# Mercury-doped crystals that contain oxygen, with calculated substitution energy and distance to the site's neighbours

Calculated data: substitution energy and distance to the site's neighbours of 6 mercury-doped crystals that contain oxygen. Method: MACE-MPA-0+D3(BJ). Program: MACE 0.3.16.

| crystal | crystal structure | defect | substitution energy (eV) | mean distance to neighbours (Å) |
|---|---|---|---|---|
| AlGaIn2O6 | P-6m2 | Hg-doped, cell of 40 atoms | 7.6 | 2.1921 |
| ZnAl2O4 | spinel | Hg-doped, cell of 28 atoms | 9.3 | 2.2301 |
| GaInO3 | R32 | Hg-doped, cell of 40 atoms | 4.7 | 2.3515 |
| ScGaO3 | Cm | Hg-doped, cell of 30 atoms | 8.2 | 2.3734 |
| NaLiNb2O6 | R3 | Hg-doped, cell of 40 atoms | 3.9 | 2.4328 |
| Cu3AgO2 | R-3m | Hg-doped, cell of 24 atoms | 0.0 | 2.5100 |

Substitution energy and distance to the site's neighbours tend to move in opposite directions. Where the substitution energy is higher, the distance to the site's neighbours is mostly smaller. Hg-doped ZnAl2O4 goes against this: its substitution energy is higher than that of Hg-doped AlGaIn2O6 (9.3 eV against 7.6 eV), yet its distance to the site's neighbours is larger (2.2301 Å against 2.1921 Å). For substitution energy, the top value is 9.3 eV, for Hg-doped ZnAl2O4. The bottom value is 0.0 eV, for Hg-doped Cu3AgO2.

Neutral defects only. Atoms added or removed come from or go to the pure elements.